**Maximum zone-centre phonon frequency without LO shift, minimum optical phonon frequency and formation energy computed for crystals of two elements**

The following table gives calculated values of maximum zone-centre phonon frequency without LO shift, minimum optical phonon frequency and formation energy for 13 crystals of two elements. All calculations used AM05 and were run in VASP.

```
crystal,structure,"max. phonon at Γ, no LO shift (cm⁻¹)",min. optical phonon at Γ (cm⁻¹),formation energy (eV/atom)
Al2Ru,Fddd,475,134.69,-0.6837
SiGe,P3m1,473,63.68,0.0304
Al3Ru2,P-3m1,376,156.13,-0.3847
Al3Pd2,P-3m1,342,149.44,-0.7660
NiSi2,fluorite,336,316.36,-0.4761
AlIr3,Cu3Au type,275,102.53,-0.3162
ZrNi3,Cu3Au type,253,160.37,-0.4470
CuPd3,Pmmm,231,94.20,-0.0399
Co3Pt,Cu3Au type,224,124.07,-0.0435
GaIr3,Cu3Au type,199,87.39,-0.0373
Ir3Pb,Cu3Au type,173,71.93,0.4661
InAu2,I4/mmm,151,83.43,-0.1534
LaAg2,P6/mmm,150,75.47,-0.2593
```

The minimum optical phonon frequency and the formation energy tend to run in opposite directions: where the minimum optical phonon frequency is higher, the formation energy is usually lower. An exception: CuPd3 has a higher minimum optical phonon frequency than LaAg2 (94.20 cm⁻¹ and 75.47 cm⁻¹), but the formation energy of CuPd3, -0.0399 eV/atom, is higher than that of LaAg2, -0.2593 eV/atom. Likewise, Al3Ru2 has a higher minimum optical phonon frequency than Al2Ru, 156.13 cm⁻¹ against 134.69 cm⁻¹, while the formation energy of Al3Ru2 is higher than that of Al2Ru, -0.3847 eV/atom against -0.6837 eV/atom. The formation energy is highest for Ir3Pb and lowest for Al3Pd2, at 0.4661 eV/atom and -0.7660 eV/atom respectively.